The change in volume per atom, maximum gap near the Fermi level and distance to the site's neighbours of cadmium-doped crystals

The table lists 6 cadmium-doped crystals. For each one it gives the change in volume per atom, maximum gap near the Fermi level and distance to the site's neighbours. All values were calculated with PBEsol in Quantum ESPRESSO 7.5.

\begin{tabular}{lrrrrr}
\hline
crystal & crystal structure & defect & change in volume (\%) & max. gap near the Fermi level (eV) & mean distance to neighbours (Å) \\
\hline
BP & zinc blende & Cd-doped, cell of 54 atoms & 3.20 & 0.54 & 2.3012 \\
Al3Ga2In3N8 & P3m1 & Cd-doped, cell of 48 atoms & 1.15 & 0.56 & 2.2052 \\
AlGaInAs3 & P3m1 & Cd-doped, cell of 24 atoms & 1.17 & 0.26 & 2.6012 \\
ScGa2InO6 & P-3m1 & Cd-doped, cell of 30 atoms & 3.00 & 1.84 & 2.1273 \\
AlGa2In3P6 & P3m1 & Cd-doped, cell of 36 atoms & 0.86 & 0.64 & 2.5318 \\
NaTlO2 & R-3m & Cd-doped, cell of 28 atoms & -0.72 & 0.66 & 2.2979 \\
\hline
\end{tabular}

As a rule, the distance to the site's neighbours goes down as the maximum gap near the Fermi level goes up. It is a tendency, not a law. The tendency does not hold for Cd-doped AlGa2In3P6 and Cd-doped BP. With 0.64 eV against 0.54 eV, Cd-doped AlGa2In3P6 has the larger maximum gap near the Fermi level, but with 2.5318 Å against 2.3012 Å, its distance to the site's neighbours is larger. The 3 crystals that contain aluminium have a mean distance to the site's neighbours of 2.4461 Å. The others average 2.2421 Å. The distance to the site's neighbours ranges from 2.1273 Å for Cd-doped ScGa2InO6 up to 2.6012 Å for Cd-doped AlGaInAs3.